Crystals of space group P-3m1: elastic constant C33, elastic constant C44, minimum direct gap and Poisson's ratio

Here are 11 crystals of space group P-3m1, each with its elastic constant C33, elastic constant C44, minimum direct gap and Poisson's ratio. The numbers come from calculations with PBEsol, run in Quantum ESPRESSO.

| crystal | C33 (GPa) | C44 (GPa) | minimum direct gap (eV) | Poisson's ratio |
|---|---|---|---|---|
| Rb3BrCl2 | 21.78 | 12.13 | 4.427 | 0.2830 |
| KTlBr2 | 31.41 | 12.29 | 3.059 | 0.3279 |
| GaInAg2O4 | 378.54 | 12.78 | 1.241 | 0.3781 |
| YGaCu2O4 | 368.77 | 17.80 | 1.036 | 0.3803 |
| Sr2CaTe3 | 59.01 | 31.01 | 2.364 | 0.2453 |
| NaLi2LaBi2 | 62.35 | 31.82 | 0.815 | 0.1873 |
| Ba3SeS2 | 67.31 | 33.94 | 2.055 | 0.2640 |
| Pb3SeS2 | 83.02 | 50.01 | 0.172 | 0.2663 |
| Sr2CaO3 | 183.77 | 68.51 | 3.406 | 0.2365 |
| MgAl2C2 | 228.34 | 89.35 | 2.938 | 0.2206 |
| AlGa2N3 | 565.10 | 143.99 | 2.552 | 0.2170 |

The elastic constant C44 spans a range from 12.13 GPa for Rb3BrCl2 to 143.99 GPa for AlGa2N3. Look down the table, and a pattern appears. A higher Poisson's ratio generally goes with a lower elastic constant C44. YGaCu2O4 and Rb3BrCl2 break the pattern. The Poisson's ratio of YGaCu2O4, 0.3803, is higher than the 0.2830 of Rb3BrCl2. Even so, its elastic constant C44 is higher: 17.80 GPa against 12.13 GPa. The tendency also breaks down for Sr2CaO3 and NaLi2LaBi2. With 0.2365, Sr2CaO3 has a higher Poisson's ratio than NaLi2LaBi2, which has 0.1873. Even so, the elastic constant C44 of Sr2CaO3 is higher, at 68.51 GPa versus 31.82 GPa.